### Crystals of three elements, with calculated mean nearest-neighbour distance, maximum atomic spin moment and band gap

Using the unnamed code and HSE06, the mean nearest-neighbour distance, maximum atomic spin moment and band gap were calculated for 12 crystals of three elements. The results are tabulated below.

```
crystal           mean nearest-neighbour distance (Å)  max. spin moment of an atom (μB)  band gap (eV)
V2CuO6 (P-1)                                    1.718                               0.8            3.5
NiMoO4 (Cmcm)                                   1.797                               1.8            4.3
Nb2Cu3O8 (P-1)                                  1.895                               0.8            2.9
NiAgO2 (R-3m)                                   1.989                               1.3            0.0
BiFeO3 (R3c)                                    2.002                               4.1            3.5
La2NiO4 (I4/mmm)                                2.126                               1.7            2.6
CoNiSe2 (R-3m)                                  2.334                               0.9            0.0
CoPtBr6 (R-3)                                   2.504                               2.7            1.9
GaFe2Pt (F-43m)                                 2.600                               3.2            0.0
La2MoO2 (I4/mmm)                                2.646                               4.3            0.0
FeRu5Sn6 (C2/m)                                 2.658                               3.2            0.0
Fe2PtPb (F-43m)                                 2.758                               3.3            0.0
```

The mean nearest-neighbour distances range from 1.718 Å for V2CuO6 to 2.758 Å for Fe2PtPb. The mean nearest-neighbour distances and band gaps broadly run against each other: where the mean nearest-neighbour distance is larger, the band gap is mostly smaller. One departure concerns CoPtBr6 and NiAgO2. The mean nearest-neighbour distance is 2.504 Å for CoPtBr6 and 1.989 Å for NiAgO2, while the band gap is 1.9 eV and 0.0 eV respectively, so the band gap of CoPtBr6 is larger despite the larger mean nearest-neighbour distance. Although their mean nearest-neighbour distances are almost equal, at 1.989 Å and 2.002 Å, NiAgO2 and BiFeO3 differ markedly in band gap: 0.0 eV against 3.5 eV.